Listed here are 8 crystals that contain oxygen together with their band gap and effective electron mass. The calculations used LDA+U as implemented in SIESTA. Before these calculations, all structures had been relaxed with r2SCAN. The column of mean atomic mass is taken from the formulas alone.

\begin{tabular}{lrrrr}
\hline
crystal & structure & band gap (eV) & mean atomic mass (u) & electron mass (mₑ) \\
\hline
InCu7O4 & C2/m & 0.609 & 52 & 0.2 \\
NbVMoO8 & Cm & 0.919 & 33 & 1.0 \\
SnO2 & P6\_3/mmc & 1.234 & 50 & 0.2 \\
HfPbO3 & cubic perovskite & 2.357 & 87 & 0.3 \\
GeO2 & P6\_3/mmc & 2.547 & 35 & 0.3 \\
Sr2HfTiO6 & Pmm2 & 2.595 & 50 & 1.3 \\
TiO2 & P6\_3/mmc & 3.614 & 27 & 1.1 \\
SiO2 & P6\_3/mmc & 6.024 & 20 & 3.3 \\
\hline
\end{tabular}

The band gap is largest for SiO2 and smallest for InCu7O4, at 6.024 eV and 0.609 eV respectively. Crystals with a larger band gap mostly have a larger effective electron mass as well. HfPbO3 and NbVMoO8 go against this: HfPbO3 has the larger band gap of the two (2.357 eV against 0.919 eV), yet its effective electron mass is smaller, 0.3 mₑ against 1.0 mₑ. In SiO2 6.024 eV, GeO2 2.547 eV, SnO2 1.234 eV, only one element changes, going down a group, and the band gap decreases every time.